The table below lists the lattice parameter c and mean nearest-neighbour distance of 6 crystals of the WC type that contain sulfur. All values were calculated with LDA in SIESTA 5.4.2.

\begin{tabular}{lrr}
\hline
crystal & c (Å) & mean nearest-neighbour distance (Å) \\
\hline
HfS & 3.382 & 2.5622 \\
CdS & 3.368 & 2.7140 \\
SnS & 3.750 & 2.8761 \\
TiS & 3.175 & 2.4369 \\
GeS & 3.506 & 2.6938 \\
ZrS & 3.412 & 2.5989 \\
\hline
\end{tabular}

Among these crystals the mean nearest-neighbour distance is largest for SnS and smallest for TiS, with values of 2.8761 Å and 2.4369 Å. Broadly, the mean nearest-neighbour distance follows the lattice parameter c: a larger lattice parameter c mostly goes with a larger mean nearest-neighbour distance. One exception is ZrS. Its lattice parameter c is larger than that of CdS (3.412 Å against 3.368 Å), yet its mean nearest-neighbour distance is smaller (2.5989 Å against 2.7140 Å). The series TiS 2.4369 Å, ZrS 2.5989 Å, HfS 2.5622 Å replaces one element by the next member of its group at each step. The mean nearest-neighbour distance does not move the same way throughout.